The table below gives the degree of spin polarisation near the Fermi level and net spin moment per atom of 9 crystals of two elements. All values come from r2SCAN calculations carried out in the unnamed plane-wave code. A relaxation with PBEsol precedes these calculations and fixes the crystal structures.

\begin{tabular}{lrrr}
\hline
crystal & structure & degree of spin polarisation (\%) & net moment per atom (μB) \\
\hline
Cu2Br3 & R-3c & 88 & 0.200 \\
NiPd & P4/mmm & 78 & 0.600 \\
NiAg & I4\_1/amd & 70 & 0.275 \\
Fe2Ni & Immm & 61 & 2.091 \\
CoCu & WC type & 47 & 0.893 \\
Fe2N3 & P-3m1 & 41 & 1.002 \\
FeCo & CsCl type & 28 & 2.389 \\
MnPt3 & Cu3Au type & 19 & 1.154 \\
FeSn & P6/mmm & 2 & 1.129 \\
\hline
\end{tabular}

The net spin moment per atom and the degree of spin polarisation near the Fermi level largely run against each other: where the net spin moment per atom is larger, the degree of spin polarisation near the Fermi level is usually lower. Fe2Ni and Fe2N3 depart from the trend. With a net spin moment per atom of 2.091 μB, Fe2Ni exceeds Fe2N3 (1.002 μB), yet the degree of spin polarisation near the Fermi level of Fe2Ni, 61 %, is higher than that of Fe2N3, 41 %.